Calculated values of effective electron mass and volume per atom follow for 13 crystals that contain oxygen. Method: LDA. Program: CP2K 2026.2.

```
crystal     structure  electron mass (mₑ)  volume per atom (Å³)
ScInSiGeO7         P1                 0.5                  11.9
Sc2GaBiO6          Cm                 1.1                  11.5
Mg4SiSnO8       F-43m                 0.3                  10.2
Mg4ZnCdO6        P2/m                 0.3                   9.9
KYSn2O6          Amm2                 0.2                  12.7
In4Si3O12       I-43d                 0.3                  11.9
GaNO4             I-4                 0.6                  10.6
AlGaIn2O6       P-6m2                 0.2                  11.1
Ti2InAgO6       I-42m                 0.4                  10.7
ScFeBiSbO6         R3                 2.9                  12.7
ZrSi3O8          Cmmm                 0.9                   8.8
GaInO3             Cm                 0.2                  11.8
ZrTiPb2O6         R3m                 1.2                  13.0
```

Knowing the effective electron mass of a crystal in this table does not help predict its volume per atom. ZrTiPb2O6 has the largest volume per atom in the table, at 13.0 Å³. ZrSi3O8 has the smallest, at 8.8 Å³. Caveat: a calculated result does not mean the crystal can be made. Some of these crystals exist only on paper.